Below are the calculated band gap and lattice parameter a of 6 crystals of space group P-4m2 that contain oxygen. The calculations used BLYP as implemented in SIESTA 5.4.2.

```
crystal   band gap (eV)  a (Å)
ZrHfO4            4.152   3.65
ZrTiO4            2.346   3.55
HfTiO4            2.332   3.54
ZrGeO4            0.533   3.52
HfGeO4            0.530   3.51
InCuH2O2          0.000   4.97
```

Knowing the band gap of a crystal in this set says little about its lattice parameter a.